### Debye temperature, maximum zone-centre phonon frequency without LO shift and density of crystals of space group Imm2

For 17 crystals of space group Imm2, Debye temperature, maximum zone-centre phonon frequency without LO shift and density were computed. The method was MACE-MPA-0, and the program was MACE. The table shows the results. The mean atomic mass follows directly from the formula. It was not calculated.

| crystal | mean atomic mass (u) | elastic Debye temperature (K) | max. phonon at Γ, no LO shift (cm⁻¹) | density (g/cm³) |
|---|---|---|---|---|
| LaYAl2O6 | 37.8 | 645.70 | 725.45 | 5.785 |
| Nb2V2CN3 | 42.7 | 601.10 | 578.32 | 7.013 |
| Hf2Nb3C2N3 | 70.2 | 412.94 | 566.67 | 10.186 |
| HfTiNbN3 | 60.2 | 473.33 | 524.71 | 9.242 |
| ZrHfTiN3 | 59.9 | 566.62 | 520.43 | 8.830 |
| TaCrN2 | 65.2 | 529.14 | 493.09 | 11.129 |
| ZrNbCrN3 | 46.4 | 478.55 | 472.22 | 7.167 |
| Ga2In3P5 | 63.9 | 320.41 | 340.10 | 4.359 |
| VMoP2 | 52.2 | 636.02 | 337.74 | 6.400 |
| AlGa4As5 | 68.0 | 307.25 | 332.12 | 4.792 |
| Sr6GeSnO2 | 74.9 | 288.51 | 294.59 | 4.669 |
| GaIn2Sb2P | 95.6 | 215.86 | 293.40 | 5.207 |
| Ti2AlAs | 49.4 | 411.53 | 254.83 | 4.985 |
| Mg3Te2Se | 67.8 | 210.56 | 254.16 | 3.567 |
| Co3Pd | 70.8 | 430.04 | 245.21 | 9.649 |
| AlCuAg | 66.1 | 238.70 | 230.37 | 7.458 |
| Ga2In3SbAs4 | 90.5 | 225.11 | 223.25 | 5.261 |

LaYAl2O6 has the highest Debye temperature in the table, 645.70 K. The lowest Debye temperature belongs to Mg3Te2Se, with 210.56 K. Where the mean atomic mass is higher, the Debye temperature is mostly lower. TaCrN2 and Ti2AlAs break the trend. The mean atomic mass is higher for TaCrN2 (65.2 u) than for Ti2AlAs (49.4 u). The Debye temperature is higher for TaCrN2 (529.14 K) than for Ti2AlAs (411.53 K). The mean atomic mass is almost equal for TaCrN2 (65.2 u) and AlCuAg (66.1 u). The Debye temperature is not: 529.14 K for TaCrN2, 238.70 K for AlCuAg. The mean Debye temperature is 253.79 K for the 3 crystals that contain indium. It is 445.00 K for the rest.

The calculations say nothing about whether each crystal can be made. Some of them exist only on paper.